Each of the 16 crystals of space group R3m in this table has its c-axis Drude plasma energy, formation energy and product of resistivity and mean free path from a PBE calculation run in VASP.

| crystal | c-axis Drude plasma energy (eV) | formation energy (eV/atom) | resistivity × mean free path (×10⁻¹⁶ Ω m²) |
|---|---|---|---|
| HfNbCN | 4.90 | -1.152 | 9.2 |
| ZrNbCN | 5.00 | -1.125 | 9.5 |
| TiNbCN | 4.94 | -1.110 | 8.5 |
| HfTiC | 3.00 | -0.679 | 13.2 |
| ZrTiC | 2.78 | -0.652 | 14.7 |
| TiVMoC2 | 4.06 | -0.522 | 14.0 |
| TiMoC | 3.51 | -0.444 | 13.7 |
| Ga2Cu2Pt | 5.03 | -0.120 | 10.0 |
| AlCoNi2 | 4.51 | -0.105 | 8.9 |
| Al2NiAg | 6.27 | -0.077 | 9.6 |
| Al3NiAg | 7.09 | -0.061 | 9.0 |
| Ga2AsN | 1.54 | -0.055 | 48.3 |
| TiMoGe | 4.47 | 0.055 | 10.3 |
| CoNi2Pd | 5.42 | 0.074 | 5.9 |
| NiCu2Ru | 4.81 | 0.123 | 7.4 |
| GaInSbN | 1.92 | 0.141 | 36.9 |

The largest product of resistivity and mean free path in the table belongs to Ga2AsN, at 48.3 ×10⁻¹⁶ Ω m², and the smallest product of resistivity and mean free path to CoNi2Pd, at 5.9 ×10⁻¹⁶ Ω m². Crystals with a higher c-axis Drude plasma energy tend to have a smaller product of resistivity and mean free path. One pair that goes against it is Al2NiAg and NiCu2Ru. Although Al2NiAg has the higher c-axis Drude plasma energy, 6.27 eV compared with 4.81 eV, its product of resistivity and mean free path of 9.6 ×10⁻¹⁶ Ω m² is larger than the 7.4 ×10⁻¹⁶ Ω m² of NiCu2Ru. Ga2Cu2Pt and AlCoNi2 also go against the trend: Ga2Cu2Pt has the higher c-axis Drude plasma energy, 5.03 eV against 4.51 eV, yet its product of resistivity and mean free path is larger than that of AlCoNi2, 10.0 ×10⁻¹⁶ Ω m² against 8.9 ×10⁻¹⁶ Ω m². No simple trend in product of resistivity and mean free path appears down the group: TiNbCN 8.5 ×10⁻¹⁶ Ω m², ZrNbCN 9.5 ×10⁻¹⁶ Ω m², HfNbCN 9.2 ×10⁻¹⁶ Ω m². Among the 3 crystals that contain gallium, the mean product of resistivity and mean free path is 31.7 ×10⁻¹⁶ Ω m², compared with 10.3 ×10⁻¹⁶ Ω m² among the others.